Table of outward shift of the neighbours and density of states near the Fermi level for point defects in crystals that contain indium

Below are 9 point defects in crystals that contain indium, each with its outward shift of the neighbours and density of states near the Fermi level as calculated with PBEsol in GPAW.

\begin{tabular}{lrrrr}
\hline
crystal & crystal structure & defect & mean outward shift of neighbours (Å) & DOS within 0.4 eV of the Fermi level (states/eV per atom) \\
\hline
In2GeTe4 & – & In vacancy, sheet, cell of 27 atoms & -0.19 & 0.40 \\
InB2AsP2 & I-4m2 & B-on-P antisite, cell of 30 atoms & -0.14 & 0.11 \\
Ga2InAu2 & P6\_3/mmc & Ga-on-In antisite, cell of 30 atoms & -0.09 & 0.32 \\
Li2InAg & F-43m & Ag vacancy, cell of 31 atoms & -0.06 & 0.33 \\
Ti4AlInC2 & P-6m2 & Ti-on-In antisite, −1.5\% biaxial strain in the (0001) plane, cell of 32 atoms & -0.01 & 0.55 \\
InTe & rock salt & In vacancy, cell of 31 atoms & 0.01 & 0.41 \\
Nb6AlIn & Pm-3 & Al vacancy, cell of 31 atoms & 0.03 & 1.25 \\
GaInPt & half-Heusler & Pt-on-Ga antisite, cell of 24 atoms & 0.06 & 0.36 \\
Ga3InC3 & P-6m2 & C vacancy (5-fold site), cell of 27 atoms & 0.07 & 0.24 \\
\hline
\end{tabular}

No clear link between the outward shift of the neighbours and the density of states near the Fermi level shows up in these rows. The outward shift of the neighbours ranges from −0.19 Å for the In vacancy in In2GeTe4 up to 0.07 Å for the C vacancy in Ga3InC3.